Below are the ionisation energy, electron affinity and minimum direct gap of 12 films with (100) faces. None of these values is measured: each was calculated with r2SCAN, using the unnamed code. Structural relaxation was done beforehand, with PBE.

```json
[
  {"crystal": "SnO2(100)", "crystal structure": "P4_2/nmc", "film": "14.4 Å", "ionisation energy (eV)": 6.95, "electron affinity (eV)": 6.167, "minimum direct gap (eV)": 1.0},
  {"crystal": "MgZn3Cd2O6(100)", "crystal structure": "C2", "film": "10.1 Å", "ionisation energy (eV)": 5.90, "electron affinity (eV)": 4.550, "minimum direct gap (eV)": 1.3},
  {"crystal": "HfWO4(100)", "crystal structure": "P-1", "film": "10.0 Å", "ionisation energy (eV)": 3.51, "electron affinity (eV)": 3.278, "minimum direct gap (eV)": 0.4},
  {"crystal": "CuAgAs2S2(100)", "crystal structure": "Pmn2_1", "film": "5.8 Å", "ionisation energy (eV)": 5.17, "electron affinity (eV)": 3.877, "minimum direct gap (eV)": 1.3},
  {"crystal": "Cu2GeSe3(100)", "crystal structure": "Imm2", "film": "4.0 Å", "ionisation energy (eV)": 4.94, "electron affinity (eV)": 4.183, "minimum direct gap (eV)": 0.8},
  {"crystal": "SrTiO3(100)", "crystal structure": "I4/mcm", "film": "8.3 Å", "ionisation energy (eV)": 6.36, "electron affinity (eV)": 3.605, "minimum direct gap (eV)": 2.8},
  {"crystal": "GaIn4Bi5(100)", "crystal structure": "I-4m2", "film": "4.8 Å", "ionisation energy (eV)": 4.58, "electron affinity (eV)": 3.877, "minimum direct gap (eV)": 0.7},
  {"crystal": "TiNbO4(100)", "crystal structure": "P-42_1m", "film": "9.5 Å", "ionisation energy (eV)": 4.87, "electron affinity (eV)": 4.608, "minimum direct gap (eV)": 0.4},
  {"crystal": "SrCaTi2O6(100)", "crystal structure": "I-42m", "film": "5.5 Å", "ionisation energy (eV)": 5.85, "electron affinity (eV)": 2.299, "minimum direct gap (eV)": 3.6},
  {"crystal": "Al2O3(100)", "crystal structure": "Pbcn", "film": "7.1 Å", "ionisation energy (eV)": 6.39, "electron affinity (eV)": 1.726, "minimum direct gap (eV)": 4.7},
  {"crystal": "PdSeS(100)", "crystal structure": "Pca2_1", "film": "11.7 Å", "ionisation energy (eV)": 5.27, "electron affinity (eV)": 4.646, "minimum direct gap (eV)": 0.8},
  {"crystal": "GaIn4As5(100)", "crystal structure": "Imm2", "film": "8.6 Å", "ionisation energy (eV)": 5.17, "electron affinity (eV)": 4.029, "minimum direct gap (eV)": 1.1}
]
```

Compare MgZn3Cd2O6(100) and SrCaTi2O6(100). Their ionisation energies are close, 5.90 eV and 5.85 eV, yet their minimum direct gaps are not: 1.3 eV for MgZn3Cd2O6(100) against 3.6 eV for SrCaTi2O6(100). On the whole, the minimum direct gap is larger where the ionisation energy is higher. SnO2(100) and SrCaTi2O6(100) go against this tendency. The ionisation energy is higher for SnO2(100) (6.95 eV) than for SrCaTi2O6(100) (5.85 eV), whereas the minimum direct gap of SnO2(100), 1.0 eV, is smaller than that of SrCaTi2O6(100), 3.6 eV.